## Effective electron mass, band gap and formation energy across crystals that contain tellurium

Calculations with r2SCAN in GPAW supplied the effective electron mass, band gap and formation energy for the 11 crystals that contain tellurium listed here. The mean atomic mass is included for reference. It depends only on the formula and not on any calculation.

```
crystal       structure  electron mass (mₑ)  band gap (eV)  formation energy (eV/atom)  mean atomic mass (u)
MgAlInTe2S2          C2                0.28          1.905                       -0.93                    69
MgZnCd2Te4           Cm                0.13          1.624                       -0.68                   103
InAgTeS      I2_12_12_1                0.09          0.665                       -0.46                    96
Zn2CdTe3         Cmc2_1                0.11          1.579                       -0.56                   104
Cd4TeSe2S         P-42m                0.10          0.936                       -0.70                    96
Mg3Zn5Te8            Pm                0.16          2.081                       -0.74                    89
Mg6Te4SeS            P3                0.23          2.652                       -1.21                    64
ZnCd6Te6Se           Cm                0.09          1.104                       -0.59                   113
Sn2TeS3              C2                0.35          1.832                       -0.36                    77
Ge4SnTe4Se           Cm                0.24          0.557                       -0.10                   100
Ge2PbTe2Se           Cm                0.46          0.587                       -0.23                   114
```

Of all the entries, Mg6Te4SeS shows the largest band gap and Ge4SnTe4Se the smallest: 2.652 eV against 0.557 eV. Crystals with a higher formation energy tend, on the whole, to have a smaller band gap.

The tendency does not hold everywhere. For Sn2TeS3, the formation energy is -0.36 eV/atom, above the -0.70 eV/atom of Cd4TeSe2S, but the band gap of Sn2TeS3, 1.832 eV, is larger than that of Cd4TeSe2S, 0.936 eV. The 4 crystals that contain magnesium have a mean band gap of 2.066 eV, the others one of 1.037 eV.